We calculated the maximum atomic spin moment, formation energy and mean nearest-neighbour distance of 13 crystals that contain vanadium. The method was PBE, and the runs were done in Quantum ESPRESSO.

| crystal | max. spin moment of an atom (μB) | formation energy (eV/atom) | mean nearest-neighbour distance (Å) |
|---|---|---|---|
| V3Al3Bi2Sb (C2) | 0.7 | 0.1293 | 2.7812 |
| V2Te3 (R-3) | 2.0 | -0.2972 | 2.7559 |
| VRu (CsCl type) | 0.6 | -0.2288 | 2.6030 |
| NaVS2 (R-3m) | 1.7 | -1.0330 | 2.5551 |
| V2SeS (P-6m2) | 1.6 | -0.6311 | 2.4888 |
| VPbSeO2 (P4/mmm) | 1.0 | -1.1796 | 2.2618 |
| TiNbVN3 (Imm2) | 0.6 | -1.2406 | 2.0987 |
| VSiC2 (P-4m2) | 0.5 | 0.1357 | 1.9226 |
| VGeO4 (Cmmm) | 0.8 | -1.9467 | 1.9134 |
| TiVO4 (Pc) | 0.8 | -2.6714 | 1.8485 |
| V3AlO6 (R3) | 0.9 | -2.1019 | 1.7449 |
| V2CdP4O14 (P-1) | 1.5 | -2.1219 | 1.6128 |
| V2ZnP4O14 (P-1) | 1.5 | -2.1024 | 1.6023 |

- The formation energy and the mean nearest-neighbour distance tend to move together. A higher formation energy usually comes with a larger mean nearest-neighbour distance. There can be exceptions.
- Compare VSiC2 with NaVS2. The formation energy is 0.1357 eV/atom for VSiC2 and -1.0330 eV/atom for NaVS2. The mean nearest-neighbour distance is 1.9226 Å for VSiC2 and 2.5551 Å for NaVS2. So here the trend breaks, since the mean nearest-neighbour distance of VSiC2 is smaller.
- V3Al3Bi2Sb has the largest mean nearest-neighbour distance here, 2.7812 Å. V2ZnP4O14 has the smallest, 1.6023 Å.